# Calculated maximum zone-centre phonon frequency without LO shift, minimum optical phonon frequency and volume per atom of crystals that contain indium

Calculations with UPET 0.3.1 at the PET-OMAD-S level furnish the maximum zone-centre phonon frequency without LO shift, minimum optical phonon frequency and volume per atom of the 8 crystals that contain indium collected in the following table. Unlike the other columns, the mean atomic mass is fixed by the formula alone and was not calculated.

| crystal | structure | mean atomic mass (u) | max. phonon at Γ, no LO shift (cm⁻¹) | min. optical phonon at Γ (cm⁻¹) | volume per atom (Å³) |
|---|---|---|---|---|---|
| ScInN2 | C2 | 47 | 576.70 | 131.5 | 11.88 |
| In2AuSn2 | I4mm | 133 | 115.74 | 20.5 | 23.79 |
| GaIn2N3 | Imm2 | 57 | 607.66 | 101.1 | 14.04 |
| In5AgSe8 | F-43m | 94 | 220.80 | −44.1 | 26.04 |
| ScAlInAs3 | Imm2 | 69 | 341.54 | 43.0 | 26.18 |
| InCu3O2 | R-3m | 56 | 598.36 | 76.6 | 15.29 |
| Ga2InBi3 | P3m1 | 147 | 169.73 | 21.1 | 33.74 |
| ZrHfIn | Ima2 | 128 | 246.17 | 55.3 | 22.06 |

The minimum optical phonon frequency is highest for ScInN2, with 131.5 cm⁻¹, and lowest for In5AgSe8, with −44.1 cm⁻¹. There is a general tendency for the minimum optical phonon frequency to be higher in those crystals whose maximum zone-centre phonon frequency without LO shift is higher. The tendency does not hold for GaIn2N3 and ScInN2. Although the maximum zone-centre phonon frequency without LO shift of GaIn2N3 is higher (607.66 cm⁻¹ as against 576.70 cm⁻¹), its minimum optical phonon frequency of 101.1 cm⁻¹ is lower than the 131.5 cm⁻¹ of ScInN2. Where a phonon frequency in the table is negative, it stands for an imaginary frequency. Such a frequency means that the crystal is not stable in the structure considered.